Table of densities of states near the Fermi level for crystals that contain oxygen

The following table holds calculated densities of states near the Fermi level for 6 crystals that contain oxygen. The calculations used LDA and were run in SIESTA. The structures entering these calculations are those obtained earlier by relaxation with PBE. The mean atomic mass is not a result of the calculations but follows directly from the formula.

```
crystal,structure,mean atomic mass (u),DOS within 0.2 eV of the Fermi level (states/eV per atom)
Ca2InAuO4,P4/mmm,57,0.15
Sr2RuSnO6,I4/m,49,0.47
Sr2RuSnO6,C2/m,49,0.49
MnNiO2,P4/mmm,36,0.73
WSiO4,F-43m,46,0.81
MoO2,P4_2/mnm,43,0.85
```

The density of states near the Fermi level ranges from 0.15 states/eV per atom for Ca2InAuO4 to 0.85 states/eV per atom for MoO2. A higher mean atomic mass is, for the most part, accompanied by a lower density of states near the Fermi level. The tendency does not hold for WSiO4 and MnNiO2. Although WSiO4 has a higher mean atomic mass (46 u, compared with 36 u), its density of states near the Fermi level is higher: 0.81 states/eV per atom against 0.73 states/eV per atom.